Computed formation energy and volume per atom for crystals that contain tin

Using PBE in VASP, we calculated the formation energy and volume per atom of 10 crystals that contain tin, and the results are collected in the table below. The mean atomic mass in the table is not a calculated result, but follows directly from each formula.

```
crystal	structure	formation energy (eV/atom)	volume per atom (Å³)	mean atomic mass (u)
SnPb	CsCl type	0.074	30.08	163.0
AuSn	P3m1	-0.022	25.19	157.8
Ca2Sn2Pb3Sb	P-4m2	-0.357	29.20	132.6
VCu6Sn6	Cmmm	0.130	18.29	88.0
NdFe4Sn2	I4/mcm	-0.093	17.80	86.4
Nb3V2Ga4Sn2	Pmmn	-0.064	17.92	81.5
ZnSnTeC	I2_12_12_1	0.451	22.40	80.9
LaSn2PbO6	R32	-1.856	14.75	68.0
La2SnO4	I4/mmm	-2.271	17.25	65.8
HfNbSnO6	Imm2	-2.442	10.99	54.0
```

The volume per atom and the formation energy move together for most of these crystals, a larger volume per atom generally coming with a higher formation energy. The trend is not without exceptions. The volume per atom of Ca2Sn2Pb3Sb is larger than that of VCu6Sn6, 29.20 Å³ compared with 18.29 Å³, but the formation energy of Ca2Sn2Pb3Sb is lower: -0.357 eV/atom against 0.130 eV/atom. Averaged over the 3 crystals that contain oxygen, the formation energy is -2.190 eV/atom. For the others, it is 0.017 eV/atom.

PBE usually gives volumes slightly larger than measured ones, and so densities that are slightly too low. Calculations of this kind cannot tell us whether all of these crystals can actually be made, and some of them exist only on paper.